**Table of minimum direct gaps for crystals that contain aluminium**

This table covers minimum direct gaps for 6 crystals that contain aluminium. The numbers come from calculations. They were run in GPAW with PBEsol+SOC. The crystal structures were relaxed beforehand with LDA. The atomic mass column needs no calculation. The formula fixes it.

| crystal | mean atomic mass (u) | minimum direct gap (eV) |
|---|---|---|
| GaAlN2 (P-6m2) | 31.2 | 2.124 |
| ScAlN2 (P-6m2) | 25.0 | 1.935 |
| InAlN2 (P-6m2) | 42.5 | 1.478 |
| Al2InBP4 (Pm) | 37.9 | 0.657 |
| YAlN2 (P-6m2) | 36.0 | 0.518 |
| Al2InBAs4 (Pm) | 59.9 | 0.475 |

- The top value of the minimum direct gap belongs to GaAlN2: 2.124 eV. The bottom value belongs to Al2InBAs4: 0.475 eV.
- The mean atomic mass tends to go against the minimum direct gap. Crystals whose minimum direct gap is larger mostly have a mean atomic mass that is lower.
- InAlN2 and YAlN2 break this trend. InAlN2 has the larger minimum direct gap of the two, 1.478 eV against 0.518 eV. Yet its mean atomic mass is higher: 42.5 u against 36.0 u.
- 3 of the crystals contain indium. Their mean minimum direct gap is 0.870 eV. For the others it is 1.526 eV.